Using B3PW91 in PySCF 2.15.1, we calculated the minimum direct gaps of 10 crystals that contain tin, and the results are listed below. For the record, r2SCAN was used to relax the crystal structures before these values were calculated. For mean atomic mass, the formula is all that is needed, so this column is not a calculated property.

| crystal | structure | mean atomic mass (u) | minimum direct gap (eV) |
|---|---|---|---|
| Si5GeSn2 | Cmm2 | 56.3 | 1.126 |
| Si5GeSn2 | Pm | 56.3 | 1.059 |
| Si3Ge2Sn | Imm2 | 58.0 | 1.169 |
| Si2GeSn | P-4m2 | 61.9 | 1.368 |
| Si2GeSn | Pmm2 | 61.9 | 1.395 |
| SiSn | wurtzite | 73.4 | 1.204 |
| SiGeSn2 | P-4m2 | 84.5 | 1.003 |
| Sn3As4 | P-43m | 93.7 | 1.592 |
| Ge3SnTe4 | Pmmm | 105.9 | 0.481 |
| CsSnI2Br | P4/mmm | 117.1 | 1.356 |

The table spans minimum direct gap values from 0.481 eV for Ge3SnTe4 up to 1.592 eV for Sn3As4. No clear pattern connects mean atomic mass with minimum direct gap across the table. On average, the minimum direct gap is 1.086 eV for the 7 crystals that contain germanium, and 1.384 eV for the others.